This screening covered 14 crystals that contain nitrogen. Their densities of states near the Fermi level were computed with optB88-vdW in SIESTA 5.4.2 and are collected in the table. The atomic positions and cell shapes had already been relaxed with PBEsol, not with the method used for these calculations. The mean atomic mass column needs no calculation, since it is fixed by the formula of each crystal.

| crystal | structure | DOS within 0.2 eV of the Fermi level (states/eV per atom) | mean atomic mass (u) |
|---|---|---|---|
| ZnSi2GeN4 | I-4 | 0.06 | 31.3 |
| TaNb4N5 | P-6m2 | 0.10 | 62.3 |
| Ta2VN3 | P-6 | 0.18 | 75.8 |
| AlIn2Sb2N | P3m1 | 0.21 | 85.7 |
| Zr2HfCN2 | P3m1 | 0.29 | 66.8 |
| Mg4VN4 | P-43m | 0.32 | 22.7 |
| HfTi2N3 | P-3m1 | 0.36 | 52.7 |
| HfTi2CN2 | P3m1 | 0.36 | 52.4 |
| HfTa2CN2 | P3m1 | 0.37 | 96.7 |
| Hf2Nb3CN4 | Cm | 0.37 | 70.4 |
| Ta2NbCN2 | P3m1 | 0.40 | 82.5 |
| NbMoN2 | Pnnm | 0.45 | 54.2 |
| VMoN2 | Pnnm | 0.48 | 43.7 |
| VW2N3 | P-6 | 0.76 | 76.8 |

Knowing the density of states near the Fermi level of a crystal in this set tells us little about its mean atomic mass. At the two ends of the density of states near the Fermi level range stand VW2N3, at the top with 0.76 states/eV per atom, and ZnSi2GeN4, at the bottom with 0.06 states/eV per atom.